### Crystals that contain aluminium: Debye temperature, electronic permittivity and effective hole mass

For 7 crystals that contain aluminium, Debye temperature, electronic permittivity and effective hole mass were calculated with PBEsol using VASP. The results are given below.

| crystal | structure | elastic Debye temperature (K) | electronic relative permittivity | hole mass (mₑ) |
|---|---|---|---|---|
| Al3In2BN6 | P1 | 685.7 | 5.834 | 1.823 |
| AlInO3 | Imma | 628.9 | 4.456 | 1.579 |
| YAl2Ga2InN6 | P1 | 544.4 | 5.948 | 1.299 |
| ScZnAlO4 | R3m | 414.9 | 4.230 | 1.062 |
| ScAl2InN4 | R-3m | 787.8 | 7.652 | 0.684 |
| Al4InN5 | R-3m | 910.2 | 5.994 | 0.643 |
| AlGa2P3 | I-4m2 | 457.6 | 9.817 | 0.252 |

Electronic permittivity and effective hole mass tend to move in opposite directions in this table. Al3In2BN6 and ScZnAlO4 deviate from this tendency. Al3In2BN6 has the higher electronic permittivity of the two (5.834 against 4.230), yet its effective hole mass is larger than that of ScZnAlO4 (1.823 mₑ against 1.062 mₑ). The largest effective hole mass in the table belongs to Al3In2BN6 (1.823 mₑ), the smallest to AlGa2P3 (0.252 mₑ).

These results do not establish that all listed crystals can be made, and some of them exist only on paper.